For 7 crystals that contain carbon, the Fermi velocity, formation energy and density of states near the Fermi level were calculated with MS-PBEl using VASP 6.6.1, and the values are given below. Unlike the other columns, the mean atomic mass follows directly from the formula.

\begin{tabular}{lrrrrr}
\hline
crystal & structure & mean Fermi velocity (×10⁵ m/s) & formation energy (eV/atom) & DOS within 0.2 eV of the Fermi level (states/eV per atom) & mean atomic mass (u) \\
\hline
Hf2GaC & R-3m & 6.4 & -0.79 & 0.26 & 109.68 \\
Nb2GaC & R-3m & 4.9 & -0.50 & 0.44 & 66.89 \\
HfTiCN & R3m & 6.9 & -1.33 & 0.29 & 63.09 \\
V2GaC & R-3m & 3.1 & -0.47 & 0.65 & 45.90 \\
Ti2GaC & R-3m & 4.6 & -0.78 & 0.32 & 44.37 \\
TiMoCN & R3m & 5.5 & -0.67 & 0.37 & 42.46 \\
ZrTiCN & R3m & 6.9 & -1.29 & 0.29 & 41.28 \\
\hline
\end{tabular}

A tendency is seen for the density of states near the Fermi level to rise with the formation energy: a higher formation energy mostly goes with a higher density of states near the Fermi level. An exception is found in Hf2GaC and HfTiCN: the formation energy of Hf2GaC is higher (-0.79 eV/atom against -1.33 eV/atom), yet its density of states near the Fermi level is lower (0.26 states/eV per atom against 0.29 states/eV per atom). The highest formation energy in the table is found for V2GaC (-0.47 eV/atom), the lowest for HfTiCN (-1.33 eV/atom).